**Calculated values of Debye temperature and elastic constant C44 across crystals that contain phosphorus**

The table below lists the Debye temperature and elastic constant C44 of 11 crystals that contain phosphorus, calculated with MACE-MPA-0 in MACE 0.3.16.

\begin{tabular}{lrrr}
\hline
crystal & structure & elastic Debye temperature (K) & C44 (GPa) \\
\hline
GaNi7P2 & I4/mmm & 451.4 & 92.71 \\
InBP2 & P-4m2 & 293.5 & 20.14 \\
B2AsP & P-4m2 & 658.5 & 124.80 \\
Ta3Nb3P4C2 & P-3m1 & 368.2 & 68.37 \\
Ga2AsP & R3m & 349.3 & 36.55 \\
La2P & I4/mmm & 258.7 & 30.58 \\
In2SbP & R-3m & 211.9 & 34.89 \\
AlBP2 & P-4m2 & 527.7 & 56.02 \\
HfMoP2 & P-3m1 & 462.5 & 182.99 \\
SrLi2MgAsPO8 & P3 & 517.6 & 48.51 \\
Al3GaIn4P8 & P3m1 & 359.1 & 32.68 \\
\hline
\end{tabular}

B2AsP tops the table for Debye temperature with 658.5 K, while In2SbP comes last with 211.9 K. Crystals with a higher Debye temperature generally have a higher elastic constant C44 as well, although the trend is not without exceptions. InBP2 and In2SbP go against this tendency. InBP2 has the higher Debye temperature (293.5 K against 211.9 K), yet its elastic constant C44 is lower (20.14 GPa against 34.89 GPa). The mean Debye temperature is 288.2 K among the 3 crystals that contain indium and 449.2 K among the rest.